Minimum direct gap and volume per atom across crystals of space group R-3

Here you will find 7 crystals of space group R-3, each with its minimum direct gap and volume per atom as calculated in SIESTA at the vdW-DF-C09 level.

```
crystal    minimum direct gap (eV)  volume per atom (Å³)
Li2VSbO6                     1.987                 9.934
ZnPtF6                       2.162                11.831
Ba2BiSbO6                    2.277                15.900
Li2NbSbO6                    2.827                10.704
Li2TaSbO6                    2.940                10.668
Na2SnH6O6                    3.270                 9.205
LaScB2O6                     4.791                11.662
```

The volume per atom ranges from 9.205 Å³ for Na2SnH6O6 up to 15.900 Å³ for Ba2BiSbO6. Knowing the volume per atom of a crystal in this table tells you little about its minimum direct gap.